Band gaps of crystals of space group Cm

Below are 10 crystals of space group Cm. Their band gaps come from calculations with MS2 in VASP. The structures used here come from an earlier relaxation with PBEsol. The mean atomic mass is not a calculated result. It follows from the formula.

| crystal | band gap (eV) | mean atomic mass (u) |
|---|---|---|
| CdPbTe2 | 0.00 | 143.70 |
| CdPbSe2 | 0.70 | 119.39 |
| CdPbS2 | 1.17 | 95.93 |
| HfNbAs4 | 0.00 | 95.18 |
| ZnCd4Se4S | 1.07 | 86.30 |
| GaInP2 | 1.52 | 61.62 |
| BaMoAsPO8 | 0.00 | 38.93 |
| AlInO3 | 2.28 | 37.96 |
| Al2GaInO6 | 2.77 | 33.45 |
| TaVP2O10 | 1.87 | 32.42 |

In most cases, a larger band gap goes with a lower mean atomic mass. There may be exceptions. CdPbS2 does not fit the trend when compared with BaMoAsPO8. It has the larger band gap of the two (1.17 eV and 0.00 eV). However, its mean atomic mass is higher (95.93 u and 38.93 u).